For this report I calculated the elastic constant C11, volume per atom and transverse speed of sound of 7 crystals that contain aluminium, using PET-MAD-S 1.6 in UPET, and the results are gathered in the table below.

\begin{tabular}{lrrr}
\hline
crystal & C11 (GPa) & volume per atom (Å³) & transverse speed of sound (km/s) \\
\hline
GaAlN2 (P-4m2) & 400.13 & 10.905 & 5.06 \\
VZn2Al (P4/mmm) & 190.94 & 13.693 & 3.47 \\
TiAl2Cu (P3m1) & 128.79 & 15.063 & 2.82 \\
ZrHfAl4 (F-43m) & 257.84 & 17.169 & 4.01 \\
ZrAl (P4/mmm) & 169.99 & 19.213 & 3.26 \\
Al3Ga3AsP5 (P3m1) & 146.91 & 20.814 & 3.70 \\
Al3Te4 (Fd-3m) & 72.40 & 28.273 & 2.16 \\
\hline
\end{tabular}

Crystals whose elastic constant C11 is higher mostly turn out to have a higher transverse speed of sound as well. VZn2Al goes against this. Its elastic constant C11 is higher than that of Al3Ga3AsP5 (190.94 GPa against 146.91 GPa), yet its transverse speed of sound is lower (3.47 km/s against 3.70 km/s). Of the crystals in the table, GaAlN2 has the highest elastic constant C11 (400.13 GPa) and Al3Te4 has the lowest elastic constant C11 (72.40 GPa).